The Poisson's ratio, Debye temperature and longitudinal speed of sound of elemental crystals compared

For this exercise we take 19 elemental crystals and tabulate their Poisson's ratio, Debye temperature and longitudinal speed of sound, values that were calculated with PET-OMAD-S using UPET.

```
crystal  structure  Poisson's ratio  elastic Debye temperature (K)  longitudinal speed of sound (km/s)
Fe             fcc             0.23                         705.03                                7.74
Si           Pm-3m             0.33                         485.05                                7.17
Ru             fcc             0.24                         561.75                                6.91
Al             fcc             0.30                         482.35                                6.88
Mn             fcc             0.37                         462.77                                6.60
Mg             fcc             0.32                         359.73                                5.93
Tc             fcc             0.34                         403.91                                5.87
Li             hcp             0.34                         344.70                                5.76
Os             hcp             0.24                         444.63                                5.55
Re             fcc             0.32                         359.22                                5.16
Nb           Fd-3m             0.42                         221.34                                4.77
Ge        P6_3/mmc             0.22                         326.70                                4.68
Pd        P6_3/mmc             0.42                         224.65                                4.46
Ca             fcc             0.30                         217.82                                4.19
Sb          P6/mmm             0.40                         157.86                                3.42
Hf             fcc             0.38                         178.20                                3.31
Sb            R-3m             0.23                         204.49                                3.25
Sn            Cmcm             0.33                         160.97                                3.18
Tl             bcc             0.42                          76.27                                1.87
```

The longitudinal speed of sound and the Debye temperature tend to rise together: where the longitudinal speed of sound is higher, the Debye temperature is usually higher too. A case that runs against it is Mg, whose longitudinal speed of sound of 5.93 km/s exceeds the 5.55 km/s of Os, while its Debye temperature of 359.73 K is lower than the value for Os, 444.63 K. We find another departure from the pattern in Sb (P6/mmm) and Sb (R-3m). With 3.42 km/s, the longitudinal speed of sound of Sb (P6/mmm) is higher than the 3.25 km/s of Sb (R-3m), and yet the Debye temperature of Sb (P6/mmm), 157.86 K, is lower than that of Sb (R-3m), 204.49 K. Of all the crystals in the table, Fe has the highest Debye temperature, 705.03 K, and Tl the lowest, 76.27 K.